The table below lists 17 films with (110) faces with their work function, surface energy and mean nearest-neighbour distance. All of these values come from PBEsol calculations run in GPAW.

<table>
<tr><th>crystal</th><th>crystal structure</th><th>film</th><th>work function (eV)</th><th>surface energy (J/m²)</th><th>mean nearest-neighbour distance (Å)</th></tr>
<tr><td>NbAs2(110)</td><td>C2/m</td><td>6.2 Å</td><td>4.992</td><td>1.52</td><td>2.60</td></tr>
<tr><td>LuYAgOs(110)</td><td>F-43m</td><td>7.2 Å</td><td>3.723</td><td>1.48</td><td>2.88</td></tr>
<tr><td>MnNi(110)</td><td>CsCl type</td><td>12.2 Å</td><td>4.731</td><td>2.04</td><td>2.45</td></tr>
<tr><td>V2ZnAl(110)</td><td>P4/mmm</td><td>3.7 Å</td><td>3.977</td><td>1.95</td><td>2.51</td></tr>
<tr><td>TaW(110)</td><td>Cmme</td><td>5.2 Å</td><td>4.182</td><td>3.44</td><td>2.58</td></tr>
<tr><td>WGe2(110)</td><td>I4/mmm</td><td>14.0 Å</td><td>4.468</td><td>1.96</td><td>2.60</td></tr>
<tr><td>Li(110)</td><td>fcc</td><td>6.1 Å</td><td>3.048</td><td>0.56</td><td>3.00</td></tr>
<tr><td>InAgAu(110)</td><td>half-Heusler</td><td>9.0 Å</td><td>4.458</td><td>0.81</td><td>2.74</td></tr>
<tr><td>Nb3Co2Mo(110)</td><td>Fmm2</td><td>8.5 Å</td><td>4.319</td><td>2.96</td><td>2.47</td></tr>
<tr><td>MnFeCoPt(110)</td><td>P4mm</td><td>6.0 Å</td><td>4.935</td><td>2.30</td><td>2.45</td></tr>
<tr><td>TaC(110)</td><td>zinc blende</td><td>8.5 Å</td><td>4.208</td><td>2.47</td><td>2.03</td></tr>
<tr><td>TiNbRu2(110)</td><td>P4/mmm</td><td>8.6 Å</td><td>4.542</td><td>2.51</td><td>2.60</td></tr>
<tr><td>ZrSi(110)</td><td>Cmcm</td><td>14.0 Å</td><td>2.790</td><td>2.64</td><td>2.56</td></tr>
<tr><td>TiN(110)</td><td>rock salt</td><td>8.9 Å</td><td>3.122</td><td>2.93</td><td>2.04</td></tr>
<tr><td>AgSn2(110)</td><td>I4/mmm</td><td>11.4 Å</td><td>4.344</td><td>0.59</td><td>2.89</td></tr>
<tr><td>MnAu2(110)</td><td>I4/mmm</td><td>11.8 Å</td><td>4.870</td><td>1.22</td><td>2.74</td></tr>
<tr><td>PtRu(110)</td><td>P4/mmm</td><td>7.6 Å</td><td>5.457</td><td>2.78</td><td>2.60</td></tr>
</table>

If you scan the mean nearest-neighbour distance column, the top value belongs to Li(110) with 3.00 Å and the bottom value to TaC(110) with 2.03 Å. If you sort by surface energy, the mean nearest-neighbour distance tends to drop as you go along. It is a tendency, not a strict rule.

One pair that breaks the pattern is TaW(110) and TaC(110). The surface energy of TaW(110) is 3.44 J/m² and that of TaC(110) is 2.47 J/m², yet the mean nearest-neighbour distance of TaW(110), 2.58 Å, is larger than the 2.03 Å of TaC(110). Take TaC(110) and TiNbRu2(110), with surface energy values of 2.47 J/m² and 2.51 J/m². Those are nearly the same, but the mean nearest-neighbour distance comes out as 2.03 Å for TaC(110) and 2.60 Å for TiNbRu2(110).